**Calculated change in volume per atom, distance to the site's neighbours and density of states near the Fermi level of point defects in crystals that contain titanium**

The table below lists the change in volume per atom, distance to the site's neighbours and density of states near the Fermi level of 16 point defects in crystals that contain titanium, all calculated with PBE in the unnamed plane-wave code.

| crystal | crystal structure | defect | change in volume (%) | mean distance to neighbours (Å) | DOS within 0.4 eV of the Fermi level (states/eV per atom) |
|---|---|---|---|---|---|
| TiV3O8 | P2/m | 6.25% P | 9.651 | 1.643 | 0.46 |
| LiTi2Ag | P4mm | 25% Hf | 4.146 | 3.013 | 0.61 |
| Hf3TiC2N2 | P4mm | Cl-doped, cell of 32 atoms | 3.096 | 2.528 | 0.26 |
| Ti3Ni4 | R-3 | 6.25% Pt | 1.630 | 2.604 | 0.92 |
| TiTa2NbC4 | R3m | Hf-doped, cell of 32 atoms | 1.331 | 2.259 | 0.32 |
| ZrTi3Si4 | Cmc2_1 | Al-doped, cell of 32 atoms | 0.800 | 2.656 | 0.43 |
| TiSi2 | Fddd | Sc-doped, −3% biaxial strain in the (010) plane, cell of 36 atoms | 0.569 | 2.677 | 0.37 |
| Ti3Ta3Si2C4 | P3m1 | Hf-doped, cell of 48 atoms | 0.481 | 2.273 | 0.36 |
| TiN | rock salt | 6.25% O | 0.373 | 2.226 | 0.42 |
| TiSiGe | F222 | Zn-doped, cell of 36 atoms | 0.147 | 2.730 | 0.42 |
| TiIr2RuO8 | Pmmm | N-doped, cell of 24 atoms | 0.136 | 1.917 | 0.50 |
| Ti3Ir | Pm-3n | Fe-doped, cell of 32 atoms | -0.619 | 2.771 | 1.37 |
| Ti3WC2 | Ima2 | N-doped, cell of 24 atoms | -0.671 | 2.101 | 0.66 |
| Ti2AlGa | Pmmm | Si-doped, cell of 32 atoms | -0.736 | 2.792 | 0.79 |
| TiB | Pnma | C-doped, cell of 32 atoms | -0.931 | 1.734 | 0.52 |
| TiTaSi4 | C2/m | Ni-doped, cell of 36 atoms | -1.082 | 2.585 | 0.33 |

The distance to the site's neighbours does not follow the density of states near the Fermi level in any recognisable way across this set. If we separate out the 3 crystals that contain tantalum, their mean density of states near the Fermi level comes to 0.34 states/eV per atom, while the rest average 0.59 states/eV per atom.